**Calculated density of states near the Fermi level and work function of films that contain ruthenium**

We calculate the density of states near the Fermi level and work function of 7 films that contain ruthenium with PBE, using VASP, and collect the values in the table below. The crystal structures come from a prior relaxation with PBEsol.

```
crystal,crystal structure,film,DOS within 0.2 eV of the Fermi level (states/eV per atom),work function (eV)
IrRu(110),P4/mmm,3.8 Å,1.77,5.277
GaRu3(0001),P6_3/mmc,8.6 Å,1.37,4.691
FeCo2Ru(001),–,"8 Å, Ru at the surface",1.03,4.894
Al2NiRu(110),P4/mmm,4.2 Å,0.84,4.750
TaAlRu2(110),P4/mmm,6.5 Å,0.75,4.658
NiRuGe2(001),P2_1,14.2 Å,0.53,4.454
NiRuGe4(11-20),R-3m,6.1 Å,0.50,4.496
```

The largest work function belongs to IrRu(110) (5.277 eV), the smallest to NiRuGe2(001) (4.454 eV). Crystals with a higher density of states near the Fermi level mostly have a larger work function as well. Counter to this tendency, the work function of GaRu3(0001) (4.691 eV) is smaller than that of FeCo2Ru(001) (4.894 eV), even though the density of states near the Fermi level of GaRu3(0001) is higher (1.37 states/eV per atom vs 1.03 states/eV per atom). Averaged over the 3 crystals that contain nickel, the work function is 4.567 eV, compared with 4.880 eV for the rest.